Listed here are the change in volume per atom, distance to the site's neighbours and maximum gap near the Fermi level of 9 magnesium-doped crystals, each value calculated with r2SCAN in VASP 6.6.1.

| crystal | crystal structure | defect | change in volume (%) | mean distance to neighbours (Å) | max. gap near the Fermi level (eV) |
|---|---|---|---|---|---|
| ZnS | P6_3mc | Mg-doped, cell of 36 atoms | 0.87 | 2.42 | 2.8 |
| LiNbO2 | P6_3/mmc | Mg-doped, cell of 32 atoms | 0.62 | 2.07 | 1.9 |
| Al2AsP | R3m | Mg-doped, cell of 28 atoms | 1.20 | 2.53 | 1.8 |
| WO3 | P4/nmm | Mg-doped, cell of 32 atoms | 1.01 | 1.99 | 1.6 |
| GaAlAs2 | P3m1 | Mg-doped, cell of 36 atoms | 0.82 | 2.56 | 1.2 |
| CaZn2As2 | P-3m1 | Mg-doped, cell of 30 atoms | 0.97 | 2.59 | 0.9 |
| AlGaInAs3 | P3m1 | Mg-doped, cell of 24 atoms | -0.91 | 2.55 | 0.8 |
| PbS | rock salt | Mg-doped, cell of 32 atoms | -1.96 | 2.77 | 0.7 |
| SiSn | Imm2 | Mg-doped, cell of 30 atoms | 1.58 | 2.72 | 0.4 |

In most pairs of crystals, the one with the larger maximum gap near the Fermi level has the smaller distance to the site's neighbours. I note Mg-doped ZnS and Mg-doped WO3 as one departure from the rule. The maximum gap near the Fermi level of Mg-doped ZnS (2.8 eV) is larger than that of Mg-doped WO3 (1.6 eV), and still its distance to the site's neighbours, 2.42 Å, is larger than 1.99 Å.